### Summary of band gap, ionisation energy and electron affinity in films that contain zinc

Using Quantum ESPRESSO with PBEsol, we computed band gap, ionisation energy and electron affinity for 18 films that contain zinc. The values follow.

```
crystal	crystal structure	film	band gap (eV)	ionisation energy (eV)	electron affinity (eV)
Mg4ZnO5(110)	I4/mmm	4.2 Å	2.468	4.912	2.44
ZnSn2O3(100)	C2/m	8.9 Å	1.931	4.993	3.06
KNaZn2P2(11-20)	–	8 Å, Na at the surface	1.496	4.660	3.16
Zn2SeS(100)	Pmn2_1	3.9 Å	2.951	6.145	3.19
MgZnCdTe3(10-10)	P6_3mc	3.9 Å	2.016	5.396	3.38
MgZn3S4(100)	Pmn2_1	9.6 Å	2.725	6.134	3.41
ZnSi2SnO6(001)	C2/c	7.7 Å	2.850	6.369	3.52
Mg2Zn3Se2S3(11-20)	R3m	7.9 Å	2.568	6.126	3.56
Mg3ZnS4(11-20)	R-3m	7.3 Å	1.686	5.299	3.61
MgZnHg3Te5(100)	Imm2	4.5 Å	1.499	5.204	3.70
MgZnSe2(11-20)	R3m	10.2 Å	2.129	5.885	3.76
ZnCd4Se3S2(100)	Imm2	4.2 Å	2.065	5.832	3.77
MgZn2Se3(010)	Imm2	12.2 Å	1.960	6.026	4.07
ZnCdSe2(11-20)	P3m1	8.3 Å	1.746	5.831	4.08
ZnGeN2(100)	Pna2_1	5.4 Å	1.615	5.736	4.12
Ti3Zn2O8(0001)	R-3m	14.1 Å	2.249	6.607	4.36
CaZn2Sb2(0001)	–	8 Å, Zn at the surface	0.241	5.104	4.86
ZnPbPN(11-20)	P3m1	3.8 Å	0.517	5.441	4.92
```

Broadly, a crystal with a larger band gap also has a higher ionisation energy. One case against the tendency is Mg4ZnO5(110) versus ZnCdSe2(11-20): band gap 2.468 eV against 1.746 eV, but ionisation energy 4.912 eV against 5.831 eV, so the ionisation energy of Mg4ZnO5(110) is lower.

Likewise, ZnSn2O3(100) has a larger band gap than ZnPbPN(11-20) (1.931 eV versus 0.517 eV) but a lower ionisation energy (4.993 eV versus 5.441 eV). Although ZnSn2O3(100) and MgZn2Se3(010) nearly match in band gap (1.931 eV against 1.960 eV), their ionisation energies are clearly apart, 4.993 eV against 6.026 eV. Zn2SeS(100) shows the largest band gap here (2.951 eV), while CaZn2Sb2(0001) shows the smallest (0.241 eV). Crystals that contain sulfur (5 in all) average 2.399 eV in band gap, against 1.747 eV for the remaining ones.